## Calculated density, formation energy, mean nearest-neighbour distance and Fermi velocity of crystals that contain molybdenum

Here we consider 7 crystals that contain molybdenum and report their density, formation energy, mean nearest-neighbour distance and Fermi velocity, which were calculated at the rSCAN level with GPAW.

```
crystal,density (g/cm³),formation energy (eV/atom),mean nearest-neighbour distance (Å),mean Fermi velocity (×10⁵ m/s)
NiMoSi (half-Heusler),7.0,-0.028,2.414,1.7
NbMo (CsCl type),9.4,-0.136,2.784,8.7
VMo (CsCl type),8.5,-0.135,2.647,6.7
Cu2Mo (P6/mmm),9.6,0.266,2.454,3.0
TiAlWMo (P4mm),9.4,-0.221,2.716,3.1
MoP (WC type),7.3,-0.738,2.453,6.3
TaW2Mo (Heusler),16.5,-0.073,2.763,8.0
```

In most cases, a crystal with a larger mean nearest-neighbour distance than another also has a higher Fermi velocity. Among the departures from this tendency is Cu2Mo. Its mean nearest-neighbour distance of 2.454 Å exceeds the 2.453 Å of MoP, whereas its Fermi velocity (3.0 ×10⁵ m/s) is lower than the 6.3 ×10⁵ m/s found for MoP.

Although the mean nearest-neighbour distance of Cu2Mo (2.454 Å) is close to that of MoP (2.453 Å), the Fermi velocity is quite different: 3.0 ×10⁵ m/s for Cu2Mo against 6.3 ×10⁵ m/s for MoP. In terms of mean nearest-neighbour distance, the table spans from NiMoSi, at 2.414 Å, up to NbMo, at 2.784 Å.